Calculated density and lattice parameter a of crystals of space group P-3m1 that contain silicon

The table below lists the density and lattice parameter a of 6 crystals of space group P-3m1 that contain silicon, calculated with SCAN in GPAW. The column for mean atomic mass needs no calculation, since it follows from the chemical formula.

```
crystal    density (g/cm³)   a (Å)  mean atomic mass (u)
CaAl2Si2              2.37  4.1380                  30.0
SrAl2Si2              2.91  4.1885                  39.6
YAl2Si2               3.32  4.1818                  39.8
SiGe                  3.93  3.9042                  50.4
LiAgSi2B2             3.96  3.4141                  32.1
SiGe5                 4.86  3.9624                  65.2
```

As a rule, though with some exceptions, the crystals with the larger lattice parameters a have the lower densities. Not every pair follows the pattern. For SrAl2Si2 and CaAl2Si2, the lattice parameters a are 4.1885 Å and 4.1380 Å, so SrAl2Si2 has the larger lattice parameter a, yet the densities are 2.91 g/cm³ and 2.37 g/cm³, and the density of SrAl2Si2 is the higher one.